Calculated change in volume per atom, distance to the site's neighbours and gap between filled and empty levels of point defects in crystals that contain oxygen

The table lists the calculated change in volume per atom, distance to the site's neighbours and gap between filled and empty levels of 6 point defects in crystals that contain oxygen. All values were obtained with HSE06 in the unnamed code.

| crystal | crystal structure | defect | change in volume (%) | mean distance to neighbours (Å) | gap between filled and empty levels (eV) |
|---|---|---|---|---|---|
| In2Si2O7 | Fd-3m | Sb-doped, cell of 44 atoms | 4.21 | 1.9573 | 0.00 |
| SiO2 | P3_221 | Na-doped, cell of 27 atoms | 4.65 | 2.2394 | 2.64 |
| GeO2 | rutile | 25% Se | 6.27 | 1.9936 | 2.62 |
| Bi2SeO2 | I4/mmm | Si-doped, cell of 25 atoms | 0.96 | 3.5478 | 0.44 |
| Sr2SnO4 | Cmce | In-doped, cell of 28 atoms | 1.07 | 2.1137 | 0.35 |
| Ca3SiO | Imma | 12.5% S | 4.41 | 2.5901 | 0.80 |

In most cases, a larger change in volume per atom goes with a larger gap between filled and empty levels. The tendency does not hold for Sb-doped In2Si2O7 compared with Si-doped Bi2SeO2. Although the change in volume per atom of Sb-doped In2Si2O7 is larger, at 4.21 % against 0.96 %, its gap between filled and empty levels of 0.00 eV is smaller than the 0.44 eV of Si-doped Bi2SeO2.